Table of minimum direct gap and electron affinity for films that contain chlorine

I ran HSE06 calculations in VASP 6.6.1 for 15 films that contain chlorine and collected their minimum direct gap and electron affinity in the table below. I did not relax the structures in this step. They had been relaxed with PBEsol beforehand.

| crystal | crystal structure | film | minimum direct gap (eV) | electron affinity (eV) |
|---|---|---|---|---|
| Cs2WCl4F2(110) | – | 7 Å, F at the surface | 0.834 | 3.3 |
| Mg2AsCl(11-20) | R3m | 10.9 Å | 1.444 | 3.5 |
| Cu2AgCl3(100) | I-4m2 | 7.5 Å | 2.304 | 4.1 |
| AgCl(110) | rock salt | 15.4 Å | 2.462 | 4.1 |
| Cs2TiBr2Cl4(110) | Imm2 | 18.0 Å | 2.989 | 4.0 |
| Cs2GeCl6(111) | Fm-3m | 11.8 Å | 3.703 | 3.8 |
| CuCl(11-20) | wurtzite | 5.6 Å | 3.767 | 3.0 |
| LiCuBrCl(11-20) | P3m1 | 3.9 Å | 4.125 | 2.2 |
| PbCl2(110) | fluorite | 7.3 Å | 4.237 | 3.0 |
| LiAgCl2(11-20) | R3m | 8.0 Å | 4.363 | 3.2 |
| CsRbCl2(001) | – | 14 Å, Rb at the surface | 5.902 | 1.1 |
| CsHClF(010) | Ima2 | 3.4 Å | 6.181 | 1.4 |
| Sr2Cl3F(010) | – | 13 Å, F at the surface | 6.314 | 1.2 |
| SrCl2(010) | – | 13 Å, Cl at the surface | 6.446 | 2.1 |
| NaLiCl2(110) | P4/mmm | 10.7 Å | 6.592 | 1.1 |

Of all entries, NaLiCl2(110) shows the largest minimum direct gap (6.592 eV), while Cs2WCl4F2(110) shows the smallest minimum direct gap (0.834 eV). Sorting the table by electron affinity puts most crystals in roughly the reverse order by minimum direct gap, so a larger electron affinity usually means a smaller minimum direct gap. One exception is AgCl(110): its electron affinity is larger than that of Cs2WCl4F2(110) (4.1 eV against 3.3 eV), yet its minimum direct gap is larger (2.462 eV against 0.834 eV).